Refractive indices at 589 nm with excitons of crystals that contain nitrogen

The following table gives the refractive indices at 589 nm with excitons for 6 crystals that contain nitrogen. The values are results of G0W0+BSE calculations run in VASP 6.6.1. The geometries were not optimized with the present method. They had been relaxed with PBEsol in advance. No calculation is involved in the mean atomic mass, which is fixed by the chemical formula.

| crystal | structure | refractive index at 589 nm, with excitons | mean atomic mass (u) |
|---|---|---|---|
| HfSi5N8 | I-4 | 2.331 | 30.8 |
| ZrSi5N8 | I-4 | 2.367 | 24.6 |
| Si3Ge3N8 | R3 | 2.247 | 29.6 |
| Si5GeN8 | I-4 | 2.207 | 23.2 |
| SiC2N4 | Pn-3m | 1.722 | 15.4 |
| Si5SnN8 | I-4 | 2.240 | 26.5 |

The crystals ZrSi5N8 and SiC2N4 mark the two ends of the range in refractive index at 589 nm with excitons, with 2.367 and 1.722, respectively. The mean atomic mass and the refractive index at 589 nm with excitons show a broad tendency to go together. Crystals with a higher mean atomic mass mostly also have a higher refractive index at 589 nm with excitons. The trend does not hold for all pairs. The mean atomic mass of Si3Ge3N8 is higher than that of ZrSi5N8 (29.6 u against 24.6 u), but its refractive index at 589 nm with excitons is lower (2.247 against 2.367).